Crystals of the WC type that contain sulfur: volume per atom and density

This table gives the volume per atom and density of 6 crystals of the WC type that contain sulfur. The values come from PBE calculations run in VASP 6.6.1. Unlike the other columns, the mean atomic mass is fixed by the formula.

```json
[
  {"crystal": "PbS", "mean atomic mass (u)": 119.63, "volume per atom (Å³)": 27.4, "density (g/cm³)": 7.2},
  {"crystal": "BaS", "mean atomic mass (u)": 84.70, "volume per atom (Å³)": 33.3, "density (g/cm³)": 4.2},
  {"crystal": "MoS", "mean atomic mass (u)": 64.00, "volume per atom (Å³)": 14.6, "density (g/cm³)": 7.3},
  {"crystal": "ZnS", "mean atomic mass (u)": 48.72, "volume per atom (Å³)": 17.3, "density (g/cm³)": 4.7},
  {"crystal": "MgS", "mean atomic mass (u)": 28.18, "volume per atom (Å³)": 18.6, "density (g/cm³)": 2.5},
  {"crystal": "BeS", "mean atomic mass (u)": 20.54, "volume per atom (Å³)": 26.3, "density (g/cm³)": 1.3}
]
```

The density and the mean atomic mass tend to rise together. Where the density is higher, the mean atomic mass is mostly higher too. MoS and PbS form an exception. The density of MoS is 7.3 g/cm³, against 7.2 g/cm³ for PbS. The mean atomic mass of MoS is 64.00 u, which is lower than the 119.63 u of PbS. The density is almost equal for PbS (7.2 g/cm³) and MoS (7.3 g/cm³). The mean atomic mass is 119.63 u for PbS and 64.00 u for MoS. The density ranges from 1.3 g/cm³ for BeS to 7.3 g/cm³ for MoS.